For 11 crystals of space group P-6m2 that contain carbon, the longitudinal speed of sound and c-axis Drude plasma energy were calculated with PBEsol, using VASP, and are given below.

```
crystal   longitudinal speed of sound (km/s)  c-axis Drude plasma energy (eV)
TiMo2CN2                                9.17                            1.434
TaNb2CN2                                7.58                            1.817
TiV2CN2                                 9.84                            2.433
TiNb2CN2                                8.51                            3.757
NbMo2CN2                                8.86                            3.853
TaMo2CN2                                7.92                            4.378
NbVC2                                   8.50                            6.667
TaVC2                                   6.95                            6.725
AlMoC2                                  8.12                            6.969
AlWC2                                   6.70                            7.012
HfAlC2                                  5.93                            7.610
```

Crystals with a higher longitudinal speed of sound mostly had a lower c-axis Drude plasma energy. The tendency did not hold for NbMo2CN2 and TaNb2CN2. NbMo2CN2 had a longitudinal speed of sound of 8.86 km/s and a c-axis Drude plasma energy of 3.853 eV, while TaNb2CN2 had 7.58 km/s and 1.817 eV, so the higher longitudinal speed of sound came with the higher c-axis Drude plasma energy. The highest longitudinal speed of sound in the table, 9.84 km/s, was found for TiV2CN2. The lowest, 5.93 km/s, was found for HfAlC2. Of the crystals in the table, 3 contain titanium. Their longitudinal speed of sound averaged 9.17 km/s, whereas the others averaged 7.57 km/s. TiNb2CN2 and NbVC2 had nearly the same longitudinal speed of sound, 8.51 km/s and 8.50 km/s, but clearly different c-axis Drude plasma energies, 3.757 eV and 6.667 eV.